For 8 point defects in crystals that contain palladium we calculated maximum atomic spin moment and density of states near the Fermi level with PBE, using VASP, and collected the results in the table.

```
crystal	crystal structure	defect	max. spin moment of an atom (μB)	DOS within 0.4 eV of the Fermi level (states/eV per atom)
Ni2PdPt	Pmmm	Pd-on-Pt antisite, cell of 32 atoms	0.776	1.49
Ni2Pd	I4/mmm	Zn-doped, cell of 27 atoms	0.740	1.43
NiPd	R-3m	12.5% Cd	0.781	1.34
Co2PdPt	Cmmm	Pd vacancy, cell of 31 atoms	1.942	1.30
PdPt	P4/mmm	25% Fe, −0.75% biaxial strain in the (001) plane	3.341	1.28
Fe6PdPt	P4/mmm	Ni-doped, cell of 32 atoms	2.734	1.09
AuPd	R-3m	Fe-doped, cell of 32 atoms	3.323	0.68
Li3Al2Pd3	Pmm2	Fe-doped, cell of 32 atoms	2.823	0.45
```

For the maximum atomic spin moment, the two ends of the table are Zn-doped Ni2Pd at 0.740 μB and PdPt with 25% Fe at 3.341 μB. Crystals with a larger maximum atomic spin moment mostly have a lower density of states near the Fermi level. PdPt with 25% Fe and Fe-doped Li3Al2Pd3 go against this. The maximum atomic spin moment is 3.341 μB for PdPt with 25% Fe and 2.823 μB for Fe-doped Li3Al2Pd3, while the density of states near the Fermi level is 1.28 states/eV per atom for PdPt with 25% Fe and 0.45 states/eV per atom for Fe-doped Li3Al2Pd3, so PdPt with 25% Fe has the higher density of states near the Fermi level despite its larger maximum atomic spin moment. PdPt with 25% Fe and Fe-doped AuPd have nearly the same maximum atomic spin moment (3.341 μB and 3.323 μB) but clearly different densities of states near the Fermi level: 1.28 states/eV per atom and 0.68 states/eV per atom. Of the crystals in the table, 3 contain nickel. Their mean maximum atomic spin moment is 0.766 μB, and that of the others is 2.833 μB.